The table below lists the density, band gap and volume per atom of 15 crystals of space group Cmmm that contain oxygen, as calculated with WC in SIESTA 5.4.2.

| crystal | density (g/cm³) | band gap (eV) | volume per atom (Å³) |
|---|---|---|---|
| Sr2Br2O | 4.596 | 3.19 | 25.368 |
| BaSr2Zr3O9 | 5.660 | 3.15 | 14.282 |
| BaSr2Hf3O9 | 7.869 | 3.58 | 13.957 |
| SrCaZr2O6 | 5.023 | 3.17 | 13.425 |
| Ba3Ti2SnO9 | 6.486 | 2.29 | 13.149 |
| BaSr2Ti3O9 | 5.508 | 1.77 | 12.063 |
| Zr2VWO8 | 6.356 | 0.00 | 11.870 |
| ScTaO4 | 6.819 | 2.46 | 11.767 |
| ZrGeO4 | 5.609 | 1.16 | 11.243 |
| HfGeO4 | 7.859 | 1.32 | 11.097 |
| Ti3VO8 | 4.369 | 0.00 | 10.216 |
| SnSiO4 | 5.747 | 1.60 | 10.150 |
| NbGe3O8 | 6.228 | 0.00 | 9.749 |
| Ti3NbO8 | 5.337 | 0.00 | 9.450 |
| NbSi3O8 | 4.805 | 0.00 | 8.788 |

Of the crystals in the table, Sr2Br2O has the largest volume per atom, at 25.368 Å³, and NbSi3O8 the smallest volume per atom, at 8.788 Å³. Comparing the columns shows that a larger volume per atom mostly accompanies a larger band gap, even if the pattern has exceptions. A counterexample appears with SnSiO4 and Zr2VWO8: with 1.60 eV against 0.00 eV, SnSiO4 has the larger band gap, and still its volume per atom is smaller, at 10.150 Å³ compared with 11.870 Å³. The series BaSr2Ti3O9 12.063 Å³, BaSr2Zr3O9 14.282 Å³, BaSr2Hf3O9 13.957 Å³ differs in a single element that descends one group, but along it the volume per atom does not move consistently in either direction.

Calculations with WC usually give band gaps that are smaller than the measured ones.